Here are calculated values for 7 crystals that contain zirconium, covering effective electron mass and band gap, obtained with MS2 using GPAW. The crystal structures were relaxed beforehand with PBEsol. The mean atomic mass in the table is not a calculated result but follows directly from the formula.

```
crystal                electron mass (mₑ)  band gap (eV)  mean atomic mass (u)
ZrSiC2 (P6_3mc)                       0.5            1.0                  35.8
ZrHfS4 (P4/nbm)                       0.5            1.1                  66.3
ZrHfSiO6 (P1)                         0.6            5.0                  43.8
Zr2HfO6 (C2)                          0.6            4.8                  50.8
ZrNiGe (half-Heusler)                 0.7            0.7                  74.2
ZrHfO4 (Pban)                         0.9            4.6                  55.6
ZrGeO4 (P4/nbm)                       1.0            4.0                  38.0
```

Averaged over the 4 entries that contain oxygen, the effective electron mass is 0.8 mₑ, while the remaining crystals average 0.6 mₑ. In this table the effective electron mass and the band gap show no clear relation to each other.